**Calculated degree of spin polarisation near the Fermi level, density of states near the Fermi level and maximum atomic spin moment for crystals of four elements**

We calculated the degree of spin polarisation near the Fermi level, density of states near the Fermi level and maximum atomic spin moment of 13 crystals of four elements with HSE06, using the unnamed code, and collect the values below. All crystals entered the calculations in structures previously relaxed with PBEsol. The mean atomic mass column is computed from the chemical formula alone.

| crystal | structure | mean atomic mass (u) | degree of spin polarisation (%) | DOS within 0.2 eV of the Fermi level (states/eV per atom) | max. spin moment of an atom (μB) |
|---|---|---|---|---|---|
| Gd4BiSbS4 | P4/mmm | 108.80 | 1.30 | 0.4 | 7.026 |
| CaCoNiGe2 | I-4m2 | 60.59 | 1.81 | 0.4 | 1.655 |
| CaCoNiSn2 | I-4m2 | 79.02 | 4.45 | 0.4 | 1.834 |
| MnZnNiRh | Pmmm | 70.48 | 20.23 | 0.3 | 4.125 |
| MnCoRhGe | F-43m | 72.35 | 41.83 | 0.2 | 3.859 |
| ZrTiMo2N4 | P3m1 | 48.38 | 5.78 | 0.2 | 0.496 |
| LaMnPO | P4/nmm | 60.21 | 46.29 | 0.2 | 3.387 |
| MnGaNiRh | Pmmm | 71.57 | 4.91 | 0.2 | 4.150 |
| MnAlNiRh | Pmmm | 60.88 | 50.86 | 0.2 | 4.063 |
| Ba2TiMnSe6 | P-3m1 | 85.13 | 76.02 | 0.1 | 3.510 |
| Ba2FePbO6 | Fm-3m | 63.37 | 95.20 | 0.1 | 3.509 |
| Ca2FePbO6 | I4/m | 43.92 | 84.39 | 0.1 | 3.444 |
| Sr2FePbO6 | I4/m | 53.43 | 90.90 | 0.1 | 3.473 |

Of all entries, Ba2FePbO6 has the highest degree of spin polarisation near the Fermi level, 95.20 %, and Gd4BiSbS4 the lowest, 1.30 %. The table shows a tendency for the degree of spin polarisation near the Fermi level to drop as the density of states near the Fermi level rises. An exception appears between MnZnNiRh (density of states near the Fermi level 0.3 states/eV per atom, degree of spin polarisation near the Fermi level 20.23 %) and MnGaNiRh (density of states near the Fermi level 0.2 states/eV per atom, degree of spin polarisation near the Fermi level 4.91 %). The density of states near the Fermi level is higher for MnZnNiRh, but its degree of spin polarisation near the Fermi level is higher. Crystals that contain iron (3 in the table) reach a mean degree of spin polarisation near the Fermi level of 90.16 %, compared with 25.35 % for the rest.